### Elastic constant C44, Poisson's ratio and Young's modulus of crystals of space group R-3m

None of the values below were measured. The elastic constant C44, Poisson's ratio and Young's modulus of these 8 crystals of space group R-3m were calculated with PET-OMat-S in UPET.

| crystal | C44 (GPa) | Poisson's ratio | Young's modulus (GPa) |
|---|---|---|---|
| Rh4SnAs | 62.1 | 0.3867 | 111.91 |
| HfVGe2 | 83.9 | 0.3835 | 91.35 |
| CoNi4Si10 | 40.8 | 0.3601 | 121.49 |
| MgZn3C4N8 | 10.8 | 0.3588 | 82.32 |
| Ni3Au | 55.5 | 0.3514 | 159.66 |
| TiPbN2 | 58.3 | 0.2693 | 204.67 |
| Ca2PCl | 15.3 | 0.2553 | 49.95 |
| K4PbP2 | 7.7 | 0.2510 | 20.64 |

Rh4SnAs tops the list for Poisson's ratio with 0.3867, while K4PbP2 comes last with 0.2510. By and large, the higher the elastic constant C44, the higher the Poisson's ratio. TiPbN2 and CoNi4Si10 go against this tendency. TiPbN2 has the higher elastic constant C44 (58.3 GPa against 40.8 GPa), yet its Poisson's ratio is lower than that of CoNi4Si10: 0.2693 compared with 0.3601.